Computed values of the transverse speed of sound, density and bulk modulus are given for 14 crystals of space group Amm2. We used MACE-MPA-0 within MACE 0.3.16.

```
crystal,transverse speed of sound (km/s),density (g/cm³),bulk modulus (GPa)
CoCu,2.6,8.9,153.14
Al2In2Sb3As,2.1,4.8,47.40
Mg2ZnCdO4,2.5,4.3,93.87
PtIr3Si2Ge2,2.1,13.9,185.13
TiAl2CoNi2,3.0,6.2,158.16
Zn3CuO4,2.3,5.4,119.07
Cu6BiSbTe8,1.3,6.2,41.96
Cu4Hg2GeSnSe8,1.7,6.2,51.40
TlSn2SbO6,2.6,7.6,104.68
MgZn2CdO4,2.3,4.9,96.37
Ta5V3N8,3.6,12.2,296.94
Hf3Ta5N8,3.3,14.7,326.51
NbWSi2Ge2,3.9,8.9,184.98
Ta3V2N5,3.4,11.7,327.04
```

- The density spans from 4.3 g/cm³ for Mg2ZnCdO4 to 14.7 g/cm³ for Hf3Ta5N8.
- Crystals with a higher density tend to have a higher bulk modulus. The trend is not strict.
- The trend does not hold for Cu6BiSbTe8 and Mg2ZnCdO4. Cu6BiSbTe8 has a density of 6.2 g/cm³, which is higher than the 4.3 g/cm³ of Mg2ZnCdO4. Its bulk modulus of 41.96 GPa is still lower than the 93.87 GPa of Mg2ZnCdO4.
- The 3 crystals that contain nitrogen have a mean density of 12.9 g/cm³. The remaining crystals average 7.0 g/cm³.